**Data for crystals that contain nitrogen: longitudinal speed of sound and minimum optical phonon frequency**

The 18 crystals that contain nitrogen below are listed with their longitudinal speed of sound and minimum optical phonon frequency, computed by MACE-MPA-0 in MACE 0.3.16.

| crystal | structure | longitudinal speed of sound (km/s) | min. optical phonon at Γ (cm⁻¹) |
|---|---|---|---|
| YSc4N5 | I4/m | 9.0 | 195 |
| Ti3Nb2N5 | R-3m | 8.4 | 100 |
| TiMoCN | P4mm | 8.3 | 92 |
| GaAlN2 | P3m1 | 8.2 | 173 |
| ZrHfTi4N6 | C2/m | 7.7 | 124 |
| Sc2AlGa3N6 | Cm | 7.3 | 122 |
| Y4AlN5 | C2/m | 7.2 | -165 |
| Hf2Ti2CN3 | Pmm2 | 7.2 | 116 |
| HfTiN2 | P3m1 | 6.8 | 66 |
| AlGaPN | Cm | 6.6 | 78 |
| GaInB2N4 | Pm | 6.5 | 68 |
| HfTiNbN3 | Imm2 | 6.4 | 71 |
| TaNb5N6 | P3m1 | 6.0 | 42 |
| Hf4NbN5 | R-3m | 5.9 | 70 |
| HfTiN | Pmn2_1 | 5.8 | 63 |
| Ta2WN3 | P3 | 5.1 | 63 |
| Ga6As3P2N | P3m1 | 4.8 | 39 |
| SiGePbN4 | Pm | 4.7 | 39 |

A higher minimum optical phonon frequency mostly goes with a higher longitudinal speed of sound in these crystals. The trend does not hold for Hf4NbN5 relative to Y4AlN5: minimum optical phonon frequency 70 cm⁻¹ against -165 cm⁻¹, longitudinal speed of sound 5.9 km/s against 7.2 km/s. The crystal with the higher minimum optical phonon frequency thus has the lower longitudinal speed of sound. No crystal in the table exceeds YSc4N5 in longitudinal speed of sound (9.0 km/s), and none falls below SiGePbN4 (4.7 km/s).

A negative value in the phonon table stands for an imaginary frequency. The presence of an imaginary frequency means the structure is not stable as given.